# Calculated Fermi velocity and density of states near the Fermi level of crystals of space group P4/mmm

Listed in the table are the Fermi velocity and density of states near the Fermi level of 11 crystals of space group P4/mmm, computed with r2SCAN using the VASP code. Before these calculations, the structures had been relaxed with another method, PBEsol. The column with the mean atomic mass follows from the formula alone, not from the calculations.

```
crystal  mean Fermi velocity (×10⁵ m/s)  mean atomic mass (u)  DOS within 0.2 eV of the Fermi level (states/eV per atom)
InTlAs2                            8.10                 117.3                                                      0.367
Ti2NiRh                            2.83                  64.3                                                      1.049
TiZn2Pd                            3.62                  71.3                                                      0.737
InTlSb2                            8.71                 140.7                                                      0.423
ZnNiCu2                            6.99                  62.8                                                      0.263
MnAl                               5.04                  41.0                                                      0.477
ZrHfN2                            10.82                  74.4                                                      0.290
HfVN2                              4.96                  64.4                                                      0.346
Mn2FeNi                            2.55                  56.1                                                      0.496
InTlBi2                            8.99                 184.3                                                      0.486
CuIr                               3.56                 127.9                                                      1.441
```

If you sort the table by Fermi velocity, you will find that a higher Fermi velocity generally means a lower density of states near the Fermi level. One exception is worth pointing out: InTlBi2 has a higher Fermi velocity than HfVN2 (8.99 ×10⁵ m/s against 4.96 ×10⁵ m/s), but its density of states near the Fermi level is higher, 0.486 states/eV per atom compared with 0.346 states/eV per atom. ZrHfN2 stands out with the highest Fermi velocity in the table (10.82 ×10⁵ m/s), while the lowest Fermi velocity belongs to Mn2FeNi (2.55 ×10⁵ m/s).